Entries: 17 crystals with the Heusler structure. Columns: formation energy and linear thermal expansion coefficient at 300 K, as calculated with PBEsol in Quantum ESPRESSO.

```
crystal,formation energy (eV/atom),linear thermal expansion at 300 K (×10⁻⁶/K)
BeAlNi2,-0.509,11.1
LiIn2Pt,-0.532,16.2
Y2AgAu,-0.612,13.5
YPd2Sn,-0.904,18.3
Y2TlAg,-0.421,13.1
LiAl2Ir,-0.711,10.2
Sc2NiPd,-0.681,12.4
Al2NiMo,-0.196,11.1
TaGaRu2,-0.565,6.4
LiIn2Ir,-0.336,13.3
LiGa2Ir,-0.507,12.8
MgScAu2,-0.760,14.5
Ga2IrRu,-0.425,9.4
Al2NiCu,-0.447,13.9
TiInAg2,-0.057,14.2
TaGaCu2,0.077,12.3
ScInCu2,-0.355,14.1
```

This table shows no consistent relation between the linear thermal expansion coefficient at 300 K and the formation energy. Crystals that contain gallium, 4 in all, show a mean linear thermal expansion coefficient at 300 K of 10.2 ×10⁻⁶/K. For the others the mean is 13.5 ×10⁻⁶/K.